For 16 crystals of two elements, we calculated mean nearest-neighbour distance, formation energy, density of states near the Fermi level and transverse speed of sound with LDA in VASP 6.6.1. The results are in the table.

```
crystal	structure	mean nearest-neighbour distance (Å)	formation energy (eV/atom)	DOS within 0.2 eV of the Fermi level (states/eV per atom)	transverse speed of sound (km/s)
VC	rock salt	2.047	-0.5342	0.5	6.21
Be5Pd	F-43m	2.203	-0.3431	0.1	5.46
WSi2	I4/mmm	2.585	-0.4336	0.1	4.53
TaC	rock salt	2.212	-0.6611	0.3	3.99
NiIr3	P4/mmm	2.592	0.0229	1.1	3.14
Al3Rh	Cu3Au type	2.700	-0.5003	0.3	3.12
ZrGe	rock salt	2.688	-0.8390	0.2	2.78
CaLi2	cubic Laves	3.178	-0.0135	0.9	2.59
YPt2	cubic Laves	2.823	-1.1290	0.6	2.49
GeSn	wurtzite	2.618	0.0450	0.0	2.42
CeTe	CsCl type	3.253	-1.1641	4.1	2.17
SiSn	NiAs type	2.801	0.3233	0.5	2.11
LiAg7	Fm-3m	2.814	-0.0748	0.3	1.99
MgAg2	Immm	2.817	-0.2031	0.3	1.86
Ag3Sn	Cu3Au type	2.918	-0.0219	0.3	1.66
BaLi5	P6/mmm	3.090	0.0281	0.8	1.53
```

Where the transverse speed of sound is higher, the mean nearest-neighbour distance is usually smaller. The trend fails for CaLi2 and LiAg7. CaLi2 has the higher transverse speed of sound of the two, 2.59 km/s against 1.99 km/s. Still, its mean nearest-neighbour distance is larger, at 3.178 Å against 2.814 Å.